Point defects in crystals that contain indium compared by outward shift of the neighbours and maximum shift of a host atom

Below are 17 point defects in crystals that contain indium with their outward shift of the neighbours and maximum shift of a host atom, all calculated with PBEsol using VASP.

```
crystal	crystal structure	defect	mean outward shift of neighbours (Å)	max. shift of a host atom (Å)
AlInSbP	P3m1	Sb-on-Al antisite, cell of 36 atoms	0.3	0.25
AlIn3N4	Pm	In-on-Al antisite, cell of 32 atoms	0.2	0.23
AlInCdO4	R3m	In vacancy, cell of 27 atoms	0.2	0.27
Al3InO6	R3	In-on-Al antisite (site 2 of 3), cell of 40 atoms	0.2	0.23
Al3Ga2In2P7	I-4m2	In-on-Ga antisite, cell of 28 atoms	0.1	0.14
GaIn2Sb3	P3m1	Sb-on-In antisite (site 1 of 2), cell of 24 atoms	0.1	0.19
ScAl2InN4	P2/m	In-on-Al antisite (site 1 of 2), cell of 32 atoms	0.1	0.12
Al3InAs3N	Cm	In-on-As antisite (site 1 of 2), cell of 32 atoms	0.1	0.20
InAgSe2	I-42d	Se-on-Ag antisite, cell of 32 atoms	0.1	0.78
AlIn3As4	R3m	Al-on-As antisite (site 4 of 4), cell of 32 atoms	0.0	0.07
Sr2Al7In	C222	Sr vacancy, cell of 29 atoms	0.0	0.14
In4Sb2AsP	R3m	In-on-Sb antisite (site 1 of 2), cell of 32 atoms	0.0	0.09
AlGaIn2AsP3	Amm2	P-on-As antisite, cell of 32 atoms	-0.1	0.06
InAlSb2	P-4m2	Al-on-In antisite, cell of 32 atoms	-0.1	0.12
Sc2AlIn2N5	R3m	Al-on-In antisite (site 1 of 2), cell of 40 atoms	-0.1	0.14
Al3In2P5	R3m	Al vacancy (site 1 of 3), cell of 29 atoms	-0.6	2.16
Al4InSb5	R3m	Sb vacancy (site 3 of 5), cell of 29 atoms	-0.7	2.83
```

Across this table, outward shift of the neighbours and maximum shift of a host atom vary without a clear connection. At 2.83 Å, the maximum shift of a host atom of the Sb vacancy in Al4InSb5 is the largest. At 0.06 Å, that of the P-on-As antisite in AlGaIn2AsP3 is the smallest.